**Computed minimum direct gap and effective hole mass for crystals that contain sulfur**

We report the calculated minimum direct gap and effective hole mass of 10 crystals that contain sulfur. All values come from PBEsol runs in FLEUR. These calculations start from structures relaxed with PBE.

```
crystal       structure  minimum direct gap (eV)  hole mass (mₑ)
CeSO       half-Heusler                     1.19             1.2
NaS            P6_3/mmc                     1.12             0.9
ZnBeS2             P3m1                     2.97             0.5
Zn4PbS5           I-4m2                     1.64             0.4
Mn2SO              R-3m                     1.00             0.4
Zn4CdS5           I-4m2                     1.55             0.3
MgHgS2             P3m1                     0.66             0.3
MgPb2Se2S         P-3m1                     0.55             0.2
Pb3SeS2          I4/mmm                     0.34             0.1
PbS           rock salt                     0.39             0.1
```

With 2.97 eV, ZnBeS2 shows the largest minimum direct gap. Pb3SeS2 shows the smallest, with 0.34 eV. A larger minimum direct gap mostly goes with a larger effective hole mass. The trend does not hold for Zn4PbS5 and NaS. Although the minimum direct gap of Zn4PbS5 is larger (1.64 eV versus 1.12 eV), its effective hole mass, 0.4 mₑ, is smaller than that of NaS, 0.9 mₑ. Likewise, ZnBeS2 combines a larger minimum direct gap than CeSO (2.97 eV vs. 1.19 eV) with a smaller effective hole mass (0.5 mₑ vs. 1.2 mₑ).